Table of density and volume per atom for crystals of three elements

Listed here are density and volume per atom for 9 crystals of three elements. The values were obtained from calculations with PBEsol in VASP. The mean atomic mass is not a calculated result. It follows directly from the chemical formula.

| crystal | structure | mean atomic mass (u) | density (g/cm³) | volume per atom (Å³) |
|---|---|---|---|---|
| LiHgC12 | P6/mmm | 25 | 3.478 | 12.0 |
| K2Cd2O3 | P2_1/c | 50 | 4.594 | 18.1 |
| Ag3SiP7 | P2_1/m | 52 | 4.724 | 18.2 |
| Sn2OF2 | P4_2/nmc | 58 | 5.745 | 16.8 |
| TlCu2Br3 | Cmcm | 95 | 6.110 | 25.9 |
| Lu4S5O | C2 | 88 | 6.886 | 21.1 |
| Zr6ZnCo | Pm-3 | 84 | 7.238 | 19.3 |
| Zr3MoN4 | Cmmm | 53 | 7.825 | 11.3 |
| Ti6Ni16Ge7 | Fm-3m | 60 | 8.076 | 12.3 |

The volume per atom ranges from 11.3 Å³ for Zr3MoN4 to 25.9 Å³ for TlCu2Br3. In general, the volume per atom is larger where the mean atomic mass is higher. An exception is seen for Ti6Ni16Ge7 and Ag3SiP7: Ti6Ni16Ge7 has the higher mean atomic mass of the two (60 u against 52 u), yet its volume per atom is smaller (12.3 Å³ against 18.2 Å³).